Crystals of three elements: Fermi velocity and density of states near the Fermi level

Below are Fermi velocity and density of states near the Fermi level of 10 crystals of three elements, calculated with AM05 using VASP 6.6.1. All structures had been relaxed with PBEsol before these runs.

```json
[
  {"crystal": "TaNbB2 (Amm2)", "mean Fermi velocity (×10⁵ m/s)": 5.941, "DOS within 0.2 eV of the Fermi level (states/eV per atom)": 0.22},
  {"crystal": "AlCu2Au (Pmmm)", "mean Fermi velocity (×10⁵ m/s)": 9.541, "DOS within 0.2 eV of the Fermi level (states/eV per atom)": 0.31},
  {"crystal": "CuAuSn2 (P-3m1)", "mean Fermi velocity (×10⁵ m/s)": 11.423, "DOS within 0.2 eV of the Fermi level (states/eV per atom)": 0.32},
  {"crystal": "RuWN2 (R-3m)", "mean Fermi velocity (×10⁵ m/s)": 5.503, "DOS within 0.2 eV of the Fermi level (states/eV per atom)": 0.59},
  {"crystal": "WMoN2 (P3m1)", "mean Fermi velocity (×10⁵ m/s)": 3.747, "DOS within 0.2 eV of the Fermi level (states/eV per atom)": 0.64},
  {"crystal": "Ti2AlMo (Heusler)", "mean Fermi velocity (×10⁵ m/s)": 3.163, "DOS within 0.2 eV of the Fermi level (states/eV per atom)": 0.71},
  {"crystal": "TaAg2W (Imm2)", "mean Fermi velocity (×10⁵ m/s)": 2.690, "DOS within 0.2 eV of the Fermi level (states/eV per atom)": 0.96},
  {"crystal": "HfVCd (I4mm)", "mean Fermi velocity (×10⁵ m/s)": 2.619, "DOS within 0.2 eV of the Fermi level (states/eV per atom)": 0.99},
  {"crystal": "TiVCd (I4mm)", "mean Fermi velocity (×10⁵ m/s)": 2.482, "DOS within 0.2 eV of the Fermi level (states/eV per atom)": 1.03},
  {"crystal": "Fe2CoNi (P3m1)", "mean Fermi velocity (×10⁵ m/s)": 2.097, "DOS within 0.2 eV of the Fermi level (states/eV per atom)": 1.80}
]
```

Fe2CoNi has the highest density of states near the Fermi level (1.80 states/eV per atom), TaNbB2 the lowest (0.22 states/eV per atom). Crystals with a higher density of states near the Fermi level mostly have a lower Fermi velocity. CuAuSn2 breaks the pattern relative to TaNbB2, with a higher density of states near the Fermi level (0.32 states/eV per atom vs 0.22 states/eV per atom) but a higher Fermi velocity (11.423 ×10⁵ m/s vs 5.941 ×10⁵ m/s).